**Crystals that contain zirconium and their calculated formation energy, shear modulus and mean nearest-neighbour distance**

For 10 crystals that contain zirconium, I computed the formation energy, shear modulus and mean nearest-neighbour distance with UPET at the PET-OMat-S level, and the results are collected in the following table.

| crystal | structure | formation energy (eV/atom) | shear modulus (GPa) | mean nearest-neighbour distance (Å) |
|---|---|---|---|---|
| ZrHfIn6 | I4mm | -0.151 | 32.43 | 3.1119 |
| SrZrGa2Pb2 | Amm2 | -0.237 | 12.95 | 2.9680 |
| Zr4As5P3 | Pm | -0.875 | 71.34 | 2.6828 |
| YZr2Al3Ni3 | Imm2 | -0.623 | 47.95 | 2.5969 |
| Zr2Hf4Ni3Pt3Ge6 | Pmm2 | -0.850 | 67.41 | 2.5960 |
| ZrPtSi2 | Pmma | -0.686 | 56.78 | 2.5721 |
| Zr3CoNi4Si4 | Pm | -0.743 | 67.84 | 2.4158 |
| ZrMoSiC | R3m | -0.385 | 29.71 | 2.3041 |
| Zr3Hf3C2N4 | Pm | -1.573 | 149.63 | 2.2805 |
| ZrHfNbN3 | Imm2 | -1.550 | 120.51 | 2.2346 |

A higher shear modulus usually goes with a lower formation energy in this table. The tendency does not hold for ZrHfIn6 and SrZrGa2Pb2. The shear modulus is 32.43 GPa for ZrHfIn6 and 12.95 GPa for SrZrGa2Pb2, so it is higher for ZrHfIn6, whereas the formation energy of ZrHfIn6 (-0.151 eV/atom) is higher than that of SrZrGa2Pb2 (-0.237 eV/atom). The mean shear modulus is 92.50 GPa for the 4 crystals that contain hafnium and 47.76 GPa for the others.